Computed Drude plasma energy, elastic constant C44 and elastic constant C13 of selected crystals that contain boron

I calculated the Drude plasma energy, elastic constant C44 and elastic constant C13 for 9 crystals that contain boron with r2SCAN, using the unnamed code, and list the results below.

| crystal | Drude plasma energy (eV) | C44 (GPa) | C13 (GPa) |
|---|---|---|---|
| TaB2 (P6/mmm) | 9.35 | 226.64 | 213.43 |
| NbB2 (P6/mmm) | 8.64 | 228.97 | 194.03 |
| Zr2BC (P-3m1) | 4.93 | 163.84 | 148.05 |
| VB2 (P6/mmm) | 6.15 | 235.17 | 124.88 |
| Nb2B (CdI2 type) | 4.74 | 15.16 | 96.58 |
| YAg2B2C (I4/mmm) | 4.92 | 34.01 | 83.17 |
| YB2 (P6/mmm) | 5.21 | 167.98 | 79.06 |
| TiNbB (P3m1) | 3.42 | 46.32 | 68.49 |
| HfTiB2 (P4/mmm) | 7.12 | 56.95 | 59.79 |

TaB2 has the highest Drude plasma energy in the table, at 9.35 eV, and TiNbB the lowest, at 3.42 eV. Where the Drude plasma energy is higher, the elastic constant C44 tends to be higher too. TaB2 goes against this. Its Drude plasma energy is higher than that of VB2 (9.35 eV against 6.15 eV), yet its elastic constant C44 is lower (226.64 GPa against 235.17 GPa). The series VB2 6.15 eV, NbB2 8.64 eV, TaB2 9.35 eV changes only one element, down the group, and the Drude plasma energy increases each time. With Drude plasma energy values of 4.93 eV and 4.92 eV, Zr2BC and YAg2B2C are almost equal in this respect, yet their elastic constant C44 differs clearly: 163.84 GPa against 34.01 GPa.